## Minimum direct gaps in crystals of two elements

None of the numbers in this table were measured. They are the minimum direct gaps of 16 crystals of two elements, computed with PBE+D3 in VASP 6.6.1. The crystal structures used here had been relaxed beforehand with a different method, PBE. The mean atomic mass in the table is not a result of the calculations. It follows directly from the chemical formula.

| crystal | structure | mean atomic mass (u) | minimum direct gap (eV) |
|---|---|---|---|
| Ga2O3 | R-3 | 37 | 2.633 |
| SiO2 | P3_121 | 20 | 6.003 |
| InS | Pnnm | 73 | 1.711 |
| SnSe2 | P6_222 | 92 | 0.170 |
| Ge3N4 | Fd-3m | 39 | 1.852 |
| Ga2S3 | Cc | 47 | 1.591 |
| CaF2 | fluorite | 26 | 7.361 |
| ZnO | wurtzite | 41 | 0.728 |
| SiC | P6_3mc | 20 | 3.336 |
| SrI2 | Pnma | 114 | 3.813 |
| SnS2 | Fd-3m | 61 | 1.269 |
| CuCl | wurtzite | 49 | 0.547 |
| CuBr | zinc blende | 72 | 0.441 |
| NaS2 | I-42d | 29 | 2.053 |
| SiO2 | P4_12_12 | 20 | 5.425 |
| SiO2 | P6_322 | 20 | 5.485 |

Of all the crystals in the table, CaF2 has the largest minimum direct gap, at 7.361 eV, and SnSe2 has the smallest, at 0.170 eV. The mean atomic mass and the minimum direct gap are broadly linked in an inverse way, in that crystals with a higher mean atomic mass mostly show a smaller minimum direct gap. One exception is SrI2. Its mean atomic mass of 114 u is higher than the 41 u of ZnO, but its minimum direct gap, at 3.813 eV, is larger than that of ZnO, at 0.728 eV. On average, the minimum direct gap is 5.062 eV for the 4 crystals that contain silicon and 2.014 eV for the remaining ones.